**Crystals that contain tellurium: band gaps**

We calculated the band gaps of 15 crystals that contain tellurium with vdW-DF-cx. The calculations used SIESTA. The table gives the results. Structural relaxation was done separately, with rev-vdW-DF2. The column for mean atomic mass is derived from the formula rather than calculated.

<table>
<tr><th>crystal</th><th>band gap (eV)</th><th>mean atomic mass (u)</th></tr>
<tr><td>Ga2Ge2Te5 (P-3m1)</td><td>0.00</td><td>102.52</td></tr>
<tr><td>Ge2TeSe (P2_1/m)</td><td>0.22</td><td>87.96</td></tr>
<tr><td>WMo3Te6Se2 (Cm)</td><td>0.68</td><td>116.27</td></tr>
<tr><td>NbWTe4 (P-6m2)</td><td>0.00</td><td>131.19</td></tr>
<tr><td>ZrWTe3Se (P3m1)</td><td>0.00</td><td>122.81</td></tr>
<tr><td>Y2Ge2Te5 (P-3m1)</td><td>0.95</td><td>106.79</td></tr>
<tr><td>GeBi4Te7 (P-3m1)</td><td>0.43</td><td>150.15</td></tr>
<tr><td>GaInTe2 (I4/mcm)</td><td>0.00</td><td>109.94</td></tr>
<tr><td>NbMoTe4 (P-6m2)</td><td>0.00</td><td>116.54</td></tr>
<tr><td>GeSb4Te7 (P-3m1)</td><td>0.15</td><td>121.07</td></tr>
<tr><td>Sc4GeTe7 (P-3m1)</td><td>0.44</td><td>95.47</td></tr>
<tr><td>CrMoTe4 (P-6m2)</td><td>0.00</td><td>109.72</td></tr>
<tr><td>WMoTe4 (Cm)</td><td>0.82</td><td>131.70</td></tr>
<tr><td>WMoTe2Se2 (P3m1)</td><td>0.74</td><td>115.49</td></tr>
<tr><td>NiPtTeS (R3m)</td><td>0.00</td><td>103.36</td></tr>
</table>

The mean atomic mass does not follow the band gap in any clear way here.